The table below lists the calculated formation energy, mean nearest-neighbour distance, band gap and density of 13 crystals of four elements. All values were obtained with PBEsol in the unnamed code.

```json
[
  {"crystal": "Na3LiC2O6", "structure": "P-6m2", "formation energy (eV/atom)": -1.74, "mean nearest-neighbour distance (Å)": 1.674, "band gap (eV)": 3.11, "density (g/cm³)": 2.244},
  {"crystal": "Zn2Si2Sb3As", "structure": "C2", "formation energy (eV/atom)": 0.01, "mean nearest-neighbour distance (Å)": 2.478, "band gap (eV)": 0.46, "density (g/cm³)": 5.103},
  {"crystal": "Ge6Te3SeS2", "structure": "Pmmm", "formation energy (eV/atom)": -0.10, "mean nearest-neighbour distance (Å)": 2.825, "band gap (eV)": 0.00, "density (g/cm³)": 5.781},
  {"crystal": "Sr2TiSnO6", "structure": "I4/m", "formation energy (eV/atom)": -2.78, "mean nearest-neighbour distance (Å)": 2.089, "band gap (eV)": 3.09, "density (g/cm³)": 5.831},
  {"crystal": "In6Sb3PN2", "structure": "Cm", "formation energy (eV/atom)": 0.22, "mean nearest-neighbour distance (Å)": 2.422, "band gap (eV)": 0.00, "density (g/cm³)": 5.925},
  {"crystal": "Na2BiSbO4", "structure": "C2", "formation energy (eV/atom)": -1.46, "mean nearest-neighbour distance (Å)": 2.125, "band gap (eV)": 1.03, "density (g/cm³)": 6.031},
  {"crystal": "In6Bi2Sb3P", "structure": "Cm", "formation energy (eV/atom)": -0.02, "mean nearest-neighbour distance (Å)": 2.746, "band gap (eV)": 0.00, "density (g/cm³)": 6.123},
  {"crystal": "Pb4TeSO10", "structure": "Cm", "formation energy (eV/atom)": -1.23, "mean nearest-neighbour distance (Å)": 1.900, "band gap (eV)": 1.44, "density (g/cm³)": 7.178},
  {"crystal": "Ti3WSi2Ge2", "structure": "Pmmm", "formation energy (eV/atom)": -0.37, "mean nearest-neighbour distance (Å)": 2.568, "band gap (eV)": 0.00, "density (g/cm³)": 7.402},
  {"crystal": "ZrCrMoN3", "structure": "Imm2", "formation energy (eV/atom)": -0.79, "mean nearest-neighbour distance (Å)": 1.948, "band gap (eV)": 0.00, "density (g/cm³)": 7.720},
  {"crystal": "Al5Co2NiIr2", "structure": "P2/m", "formation energy (eV/atom)": -0.74, "mean nearest-neighbour distance (Å)": 2.488, "band gap (eV)": 0.00, "density (g/cm³)": 9.422},
  {"crystal": "HfTiNbN3", "structure": "P3m1", "formation energy (eV/atom)": -1.65, "mean nearest-neighbour distance (Å)": 2.165, "band gap (eV)": 0.00, "density (g/cm³)": 9.589},
  {"crystal": "Hg6Te3SeS2", "structure": "Pmmm", "formation energy (eV/atom)": -0.03, "mean nearest-neighbour distance (Å)": 2.866, "band gap (eV)": 0.00, "density (g/cm³)": 9.859}
]
```

At the upper end of the mean nearest-neighbour distance column stands Hg6Te3SeS2 with 2.866 Å. At the lower end stands Na3LiC2O6 with 1.674 Å. When the crystals are compared pairwise, the one with the larger band gap mostly has the smaller mean nearest-neighbour distance. An exception is found in Zn2Si2Sb3As and ZrCrMoN3. The band gap is 0.46 eV for Zn2Si2Sb3As and 0.00 eV for ZrCrMoN3, so Zn2Si2Sb3As has the larger band gap, while its mean nearest-neighbour distance, 2.478 Å, is larger than that of ZrCrMoN3, 1.948 Å. It is common for PBEsol to give band gaps that are smaller than those measured.